Here we list maximum zone-centre phonon frequency without LO shift and mean nearest-neighbour distance for 9 crystals of space group Amm2. The calculations used LDA and were run in SIESTA.

| crystal | max. phonon at Γ, no LO shift (cm⁻¹) | mean nearest-neighbour distance (Å) |
|---|---|---|
| SnPbSbCl | 145 | 2.984 |
| Pb2SeS | 204 | 2.784 |
| SnPbSbH | 443 | 2.676 |
| Ga3InAs4 | 262 | 2.462 |
| SiGe7 | 391 | 2.424 |
| TiWO5 | 878 | 1.872 |
| SnPN3 | 1073 | 1.726 |
| GePN3 | 1102 | 1.687 |
| SiPN3 | 1144 | 1.662 |

The maximum zone-centre phonon frequency without LO shift is highest for SiPN3 and lowest for SnPbSbCl. The values are 1144 cm⁻¹ and 145 cm⁻¹. In most cases, the mean nearest-neighbour distance is smaller where the maximum zone-centre phonon frequency without LO shift is higher. This is a tendency, not a rule. Compare SnPbSbH and Ga3InAs4. SnPbSbH has the higher maximum zone-centre phonon frequency without LO shift, 443 cm⁻¹ against 262 cm⁻¹. But its mean nearest-neighbour distance is larger, 2.676 Å against 2.462 Å. 3 crystals in the table contain phosphorus. Their mean maximum zone-centre phonon frequency without LO shift is 1106 cm⁻¹, against 387 cm⁻¹ for the rest.